Listed in the table are the ionisation energy, minimum direct gap and electron affinity of 8 films with (110) faces, computed with PBE+D3 using the CP2K 2026.2 code. Keep in mind that a different method, PBE, was used to relax the crystal structures before these calculations were done.

| crystal | crystal structure | film | ionisation energy (eV) | minimum direct gap (eV) | electron affinity (eV) |
|---|---|---|---|---|---|
| Cs2LiCl3(110) | Cmcm | 12.6 Å | 5.5 | 4.320 | 1.19 |
| NaLaO2(110) | I4_1/amd | 10.2 Å | 3.4 | 1.881 | 1.62 |
| BaSe(110) | rock salt | 4.7 Å | 4.3 | 2.469 | 1.80 |
| Cs2GaAgF6(110) | Fm-3m | 12.7 Å | 6.4 | 2.719 | 3.70 |
| AgPS3(110) | C2/m | 17.0 Å | 5.7 | 1.594 | 4.31 |
| AlAs(110) | zinc blende | 18.2 Å | 5.4 | 1.553 | 4.40 |
| Si2GeC(110) | Pmc2_1 | 6.0 Å | 4.8 | 0.428 | 4.47 |
| GeSnO4(110) | I4_1md | 7.0 Å | 8.1 | 1.554 | 6.54 |

At one end of the range is Cs2LiCl3(110), whose minimum direct gap is largest in the table at 4.320 eV, and at the other end is Si2GeC(110), whose minimum direct gap is smallest, at 0.428 eV. Crystals with a larger minimum direct gap tend to have a smaller electron affinity, although the trend is not strict. Cs2GaAgF6(110) and NaLaO2(110) are an example that does not fit. Although the minimum direct gap of Cs2GaAgF6(110) is larger (2.719 eV, versus 1.881 eV for NaLaO2(110)), its electron affinity is larger (3.70 eV, versus 1.62 eV).